## Effective hole mass, minimum optical phonon frequency and maximum zone-centre phonon frequency without LO shift of crystals that contain indium from calculation

We calculated the effective hole mass, minimum optical phonon frequency and maximum zone-centre phonon frequency without LO shift of 7 crystals that contain indium with PBEsol+D3, using SIESTA 5.4.2, and collect the results in the table below.

| crystal | hole mass (mₑ) | min. optical phonon at Γ (cm⁻¹) | max. phonon at Γ, no LO shift (cm⁻¹) |
|---|---|---|---|
| Ga2In2Se3S (P3m1) | 0.14 | 20 | 302.1 |
| In2SeS (P6_3mc) | 0.17 | 23 | 281.7 |
| AlInAs2 (R3m) | 0.12 | 51 | 357.3 |
| In3AsP2 (Imm2) | 0.07 | 53 | 331.4 |
| GaInP2 (P3m1) | 0.19 | 56 | 363.1 |
| In2HgS4 (I-4) | 0.29 | 59 | 332.3 |
| ZnIn2SnO6 (R3) | 1.98 | 122 | 608.0 |

The minimum optical phonon frequency and the effective hole mass are positively correlated: where the minimum optical phonon frequency is higher, the effective hole mass is usually larger too. This trend is not without exceptions. In3AsP2 has a higher minimum optical phonon frequency than Ga2In2Se3S (53 cm⁻¹ against 20 cm⁻¹), yet its effective hole mass is smaller (0.07 mₑ against 0.14 mₑ). Values of the effective hole mass span the interval between 0.07 mₑ, found for In3AsP2, and 1.98 mₑ, found for ZnIn2SnO6.